Computed density, band gap, volume per atom and formation energy across crystals of space group Cm

Here are calculated values for 8 crystals of space group Cm, covering density, band gap, volume per atom and formation energy, obtained with r2SCAN+D3(BJ) using VASP 6.6.1.

```
crystal       density (g/cm³)  band gap (eV)  volume per atom (Å³)  formation energy (eV/atom)
Bi2Sb2Te5S                6.8           0.36                 32.57                     -0.2258
Ga6Se5S                   4.9           1.53                 23.99                     -0.6999
HfPt2TeSe2S3              7.8           0.00                 22.41                     -0.7712
HfPtSnS6                  5.9           1.45                 21.33                     -0.9618
ZrHfTaS6                  5.6           0.00                 21.27                     -1.6382
WMo3Se6S2                 7.0           0.93                 19.85                     -0.7968
ReWMo2S8                  6.3           0.00                 17.86                     -0.8765
InB7N8                    2.8           0.00                 11.14                     -0.9846
```

Of all the entries, Bi2Sb2Te5S shows the largest volume per atom (32.57 Å³) and InB7N8 the smallest (11.14 Å³). On the whole, a higher formation energy goes along with a larger volume per atom in this set. One pair that goes against the trend is WMo3Se6S2 and HfPtSnS6. The formation energy is -0.7968 eV/atom for WMo3Se6S2 and -0.9618 eV/atom for HfPtSnS6, while the volume per atom is 19.85 Å³ and 21.33 Å³, so the volume per atom of WMo3Se6S2 is smaller despite its higher formation energy.

As with any calculation of this kind, it remains open whether all of these crystals can be made, and some of them exist only on paper.